This table gives the change in volume per atom and distance to the site's neighbours of 10 point defects in crystals that contain carbon. The values are results of calculations with PBEsol in the unnamed plane-wave code.

| crystal | crystal structure | defect | change in volume (%) | mean distance to neighbours (Å) |
|---|---|---|---|---|
| TaW2C | R-3m | In-doped, cell of 28 atoms | 0.1 | 2.97 |
| Zr8C3N5 | Cm | 10% O | 0.1 | 2.36 |
| ZnAl3C3 | R3m | 25% Cd | 2.2 | 2.30 |
| Mg2C | antifluorite | Co-doped, cell of 48 atoms | -1.0 | 2.29 |
| NbSi5C6 | P3m1 | P-doped, cell of 48 atoms | 2.4 | 2.16 |
| SnC | P6_3mc | 6.25% V, +0.8% biaxial strain in the (0001) plane | -0.9 | 2.02 |
| SiC | R3m | 12.5% B | 2.5 | 2.01 |
| WSi4C5 | R3m | Ga-doped, cell of 40 atoms | 1.0 | 2.01 |
| GeSn6C5 | P3m1 | Ga-doped, cell of 36 atoms | -1.4 | 1.95 |
| C | diamond | 3.12% N | 0.5 | 1.59 |

Knowing the change in volume per atom of a crystal in this table does not tell us much about its distance to the site's neighbours. Of all entries, In-doped TaW2C has the largest distance to the site's neighbours (2.97 Å). At the other end stands C with 3.12% N, with 1.59 Å.